**Crystals of space group Imm2: computed mean nearest-neighbour distances**

The table below covers 11 crystals of space group Imm2. Its columns give the mean nearest-neighbour distances. None of these values was measured. They come from r2SCAN calculations in GPAW 26.7.0. Unlike the other columns, the mean atomic mass depends only on the formula.

| crystal | mean nearest-neighbour distance (Å) | mean atomic mass (u) |
|---|---|---|
| BaGe6N8 | 1.898 | 45.7 |
| Ga3In2As5 | 2.495 | 81.3 |
| Si2Sn | 2.440 | 58.3 |
| Pd3Rh5Mo | 2.679 | 103.3 |
| ZnCd2Te3 | 2.705 | 112.2 |
| Si2GeSnC2 | 2.049 | 45.3 |
| AlGa2P2N | 2.173 | 40.4 |
| In5As4P | 2.607 | 90.5 |
| LiNbSe3 | 2.567 | 67.4 |
| Cu2SnTe3 | 2.608 | 104.8 |
| MgZn2Se3 | 2.467 | 65.3 |

The largest mean nearest-neighbour distance belongs to ZnCd2Te3 (2.705 Å). The smallest mean nearest-neighbour distance belongs to BaGe6N8 (1.898 Å). In most cases a higher mean atomic mass goes with a larger mean nearest-neighbour distance. Compare BaGe6N8 with AlGa2P2N. The mean atomic mass is 45.7 u for BaGe6N8 and 40.4 u for AlGa2P2N. By the tendency, you would expect the opposite of what we find: the mean nearest-neighbour distance of BaGe6N8 is smaller, 1.898 Å against 2.173 Å.